Crystals that contain oxygen, calculated band gaps

Calculated values (revTPSS, VASP 6.6.1) of the band gaps for 12 crystals that contain oxygen follow. Relaxation of the structures was done first, with PBEsol. No calculation lies behind the mean atomic mass. The formula fixes it.

```
crystal,structure,mean atomic mass (u),band gap (eV)
NiO,R-3m,37,1.319
Ta2O5,Pmmn,63,2.247
TiNbSn2O6,P4/mmm,47,0.000
Ba2ScCu3O7,Pmmm,48,0.000
Sr2ZrSnO6,I4/m,48,4.384
CuH4Cl2O2,C2/m,19,0.449
Sr2ZrSnO6,P4mm,48,2.906
Ba2ZrSnO6,Fm-3m,58,4.455
La2AlRuO6,P4/mmm,50,0.000
ZnCoPb2O4,P4/mmm,75,0.000
AlInO3,R32,38,2.621
HfWO4,P4/mmm,71,0.000
```

The 3 crystals that contain zirconium have a mean band gap of 3.915 eV, the others one of 0.737 eV. In this table, mean atomic mass and band gap show no clear relation.